**Calculated band gap, effective electron mass and effective hole mass of crystals that contain gallium**

We look at 7 crystals that contain gallium. The table gives their band gap, effective electron mass and effective hole mass. The values were calculated in VASP with SCAN. Structure relaxation was done earlier, with LDA. The mean atomic mass was worked out from the formula. It is not a result of the calculations.

```
crystal	structure	mean atomic mass (u)	band gap (eV)	electron mass (mₑ)	hole mass (mₑ)
AlGaSbAs	P3m1	73.35	0.67	0.18	0.154
ScGaIn4N6	P3m1	54.83	0.69	0.13	0.359
La2AlGaSe6	C2/m	84.84	0.60	0.34	0.402
La2AlGaS6	C2/m	56.69	1.06	0.46	0.539
AlGa2InS6	R3	47.36	1.59	0.17	0.622
GaInS3	R3c	56.14	1.03	0.12	0.624
Y2AlGa2InN6	P1	45.26	2.74	0.38	1.496
```

Y2AlGa2InN6 has the largest effective hole mass in the table, 1.496 mₑ. The smallest effective hole mass belongs to AlGaSbAs, with 0.154 mₑ. There is a trend. A larger effective hole mass tends to go with a larger band gap. The trend fails for La2AlGaSe6 and AlGaSbAs. Their effective hole mass values are 0.402 mₑ and 0.154 mₑ. Their band gap values are 0.60 eV and 0.67 eV. The band gap of La2AlGaSe6 is smaller, although its effective hole mass is larger. Take the 4 crystals that contain indium. Their effective hole mass is 0.775 mₑ on average. The remaining crystals average 0.365 mₑ.